## Formation energy and maximum atomic spin moment of crystals of space group P2_1/c: calculated values

Calculated values of the formation energy and maximum atomic spin moment are reported here for 10 crystals of space group P2_1/c. All calculations were carried out in VASP at the PBE level.

\begin{tabular}{lrr}
\hline
crystal & formation energy (eV/atom) & max. spin moment of an atom (μB) \\
\hline
TaFeO4 & -2.146 & 3.8 \\
LaCrGa & -0.064 & 3.4 \\
CrPbP & 0.130 & 2.2 \\
La2AlFe3Si & -0.215 & 2.0 \\
Mn3As2P10 & -0.251 & 1.3 \\
SrNi2P3 & -0.678 & 0.0 \\
CoBiSb & -0.044 & 0.0 \\
MnB3C & 0.077 & 0.0 \\
La2Ni3Si2 & -0.699 & 0.0 \\
BaGa2CoPt & -0.510 & 0.0 \\
\hline
\end{tabular}

No clear relation between the maximum atomic spin moment and the formation energy is seen in this table.